The table covers 7 sheets that contain indium. Their layer spacing and interlayer binding energy were not measured but calculated, using MACE-MPA-0+D3(BJ) as implemented in MACE 0.3.16.

```
crystal                             form  layer spacing (Å)  binding energy of the two layers (J/m²)
GaInS2      turned 180°, S over a hollow               7.88                                   0.3386
InS         turned 180°, S over a hollow               8.23                                   0.3000
GaInSe2             parallel, Se over Ga               8.34                                   0.2834
GaInTeSe         turned 180°, Te over In               8.41                                   0.2809
InSe       turned 180°, Se over a hollow               8.48                                   0.2819
GaInSeS              parallel, Se over S               8.62                                   0.1962
InSbTe2Se           parallel, Te over Te              10.63                                   0.2679
```

Where the interlayer binding energy was higher, the layer spacing was mostly smaller. An example that did not follow was InSe against GaInTeSe. The interlayer binding energy was 0.2819 J/m² for InSe and 0.2809 J/m² for GaInTeSe, yet the layer spacing of InSe (8.48 Å) was larger than that of GaInTeSe (8.41 Å). Of all entries, GaInS2 had the highest interlayer binding energy, at 0.3386 J/m², and GaInSeS the lowest, at 0.1962 J/m².